## Calculated band gap and minimum optical phonon frequency of crystals that contain strontium

The calculations covered 11 crystals that contain strontium. They were done in VASP with PBEsol. The table records the band gap and minimum optical phonon frequency for each.

| crystal | structure | band gap (eV) | min. optical phonon at Γ (cm⁻¹) |
|---|---|---|---|
| SrSi2 | P4_132 | 0.0 | 61.8 |
| BaSrZrPbO6 | F-43m | 2.5 | −158.1 |
| SrRu2O6 | P-31m | 0.0 | 106.6 |
| Sr2PbO3 | Immm | 0.0 | −158.7 |
| SrHfSb2Se2 | P4mm | 0.0 | −30.7 |
| SrCd3F8 | Pm-3m | 3.4 | 50.6 |
| SrMgS2 | R-3m | 2.4 | 137.5 |
| KSrIn3P4 | P-43m | 0.3 | 61.5 |
| SrAuH3 | cubic perovskite | 0.0 | 84.4 |
| SrBrF | P6_3/mmc | 4.8 | 67.7 |
| Sr2HfSiO6 | Fm-3m | 4.3 | 79.7 |

The minimum optical phonon frequency ranged from −158.7 cm⁻¹ for Sr2PbO3 to 137.5 cm⁻¹ for SrMgS2. In these crystals, the band gap did not follow the minimum optical phonon frequency in any clear way. The mean minimum optical phonon frequency was −32.6 cm⁻¹ for the 4 crystals that contain oxygen. It was 61.8 cm⁻¹ for all other crystals.

In the table, a negative frequency stood for an imaginary one. An imaginary frequency meant that the structure was not stable in this form.